The table lists the density and volume per atom of 14 crystals of space group P3m1, which I calculated with PBE+D3(BJ) in VASP 6.6.1. The mean atomic mass is taken from the formula and is not an output of the calculations.

```
crystal     density (g/cm³)  volume per atom (Å³)  mean atomic mass (u)
HfNbMoS6               5.51                18.735                 62.19
SiGeSn                 4.67                26.019                 73.14
ZrWSeS3                6.27                19.886                 75.04
W2Sn2SeS7              6.32                19.878                 75.71
Cd2Sn2TeS3             4.85                29.355                 85.75
In8TeSe4S3             5.23                28.958                 91.14
VW2MoSe8               8.06                19.675                 95.53
GaTlSeS                6.14                26.026                 96.28
Re4TeSe5S2             9.73                18.932                110.95
InCuI4                 6.02                31.530                114.33
PtTeS                  9.77                20.108                118.25
Pt4Te3Se5             10.11                21.327                129.83
HgZnTe2                6.86                31.557                130.29
Au8TeSe4S3             9.16                23.967                132.21
```

As a tendency, I see a higher mean atomic mass in the crystals whose density is higher. One exception is ZrWSeS3: its density is higher than that of In8TeSe4S3 (6.27 g/cm³ against 5.23 g/cm³), yet its mean atomic mass is lower (75.04 u against 91.14 u). I find In8TeSe4S3 less dense than ZrWSeS3, although its atoms are heavier. The explanation is the volume per atom, which is 28.958 Å³ for In8TeSe4S3 and 19.886 Å³ for ZrWSeS3. I also see the tendency broken for W2Sn2SeS7 against InCuI4. With 6.32 g/cm³, W2Sn2SeS7 has a higher density than InCuI4 (6.02 g/cm³), while its mean atomic mass (75.71 u) is lower than that of InCuI4 (114.33 u). InCuI4 is less dense than W2Sn2SeS7 even though its atoms are heavier. The reason is that they take up more room, with a volume per atom of 31.530 Å³ against 19.878 Å³. For the 3 crystals that contain tin, the density averages 5.28 g/cm³, while the others average 7.53 g/cm³. The density ranges from 4.67 g/cm³ for SiGeSn to 10.11 g/cm³ for Pt4Te3Se5. Calculations of this kind leave open whether all of these crystals can be made. Some have only been proposed on paper.